The table below lists lattice parameter b, band gap and lattice parameter a for 7 crystals of space group Pmn2_1. All values are calculated, using RPBE in SIESTA 5.4.2.

| crystal | b (Å) | band gap (eV) | a (Å) |
|---|---|---|---|
| ZrNiGe2 | 6.170 | 0.000 | 4.014 |
| InNi2Sb | 6.212 | 0.000 | 3.922 |
| HfWO5 | 3.979 | 1.038 | 3.875 |
| WSnO5 | 3.917 | 1.171 | 3.822 |
| TiWO5 | 4.007 | 1.349 | 3.824 |
| TaVO5 | 4.045 | 1.714 | 3.768 |
| TaNbO5 | 3.990 | 2.158 | 3.869 |

There is a rough inverse trend. A larger band gap mostly comes with a smaller lattice parameter a. It doesn't hold for every pair. TaNbO5 has a band gap of 2.158 eV and WSnO5 one of 1.171 eV. Still, the lattice parameter a of TaNbO5 (3.869 Å) is larger than that of WSnO5 (3.822 Å).

Band gaps from RPBE are usually smaller than measured ones.